The table lists the longitudinal speed of sound, bulk modulus, Young's modulus and mean nearest-neighbour distance of 15 crystals of space group Pm, calculated with PET-OMAD-S in UPET.

```
crystal      longitudinal speed of sound (km/s)  bulk modulus (GPa)  Young's modulus (GPa)  mean nearest-neighbour distance (Å)
Al3GaSbAs2P                               5.238                  64                  86.45                                2.439
Al8Sb3As2P3                               5.552                  65                  86.22                                2.438
In4As3P                                   4.077                  56                  66.60                                2.593
MgZnCd8Se10                               3.643                  51                  41.36                                2.587
Al2GaInN4                                 7.562                 173                 232.49                                1.924
Cd4Te2SeS                                 3.402                  46                  38.40                                2.625
Zn3HgTeSe2S                               3.747                  56                  57.44                                2.454
PdPt3Si4                                  4.844                 179                 173.12                                2.420
Si3SnPbC3                                 4.639                  92                  78.36                                2.036
Ta5Pt3Si8                                 4.660                 183                 155.40                                2.473
Si7Ge                                     7.319                  83                 120.88                                2.352
Cd6Te3Se2S                                3.373                  46                  38.46                                2.642
Sc3Ga3In2N8                               6.328                 145                 136.78                                2.010
TaNbAs2                                   4.820                 152                 115.70                                2.509
ZnGa2SnN4                                 6.435                 157                 203.98                                1.962
```

Mean bulk modulus: 50 GPa for the 4 crystals that contain selenium, 123 GPa for the rest. In most cases, a crystal whose bulk modulus is higher also has a higher Young's modulus. Compare Si3SnPbC3 with Al3GaSbAs2P: the bulk modulus is 92 GPa and 64 GPa, so Si3SnPbC3 has the higher bulk modulus. The Young's modulus of Si3SnPbC3 (78.36 GPa) is nevertheless lower than that of Al3GaSbAs2P (86.45 GPa).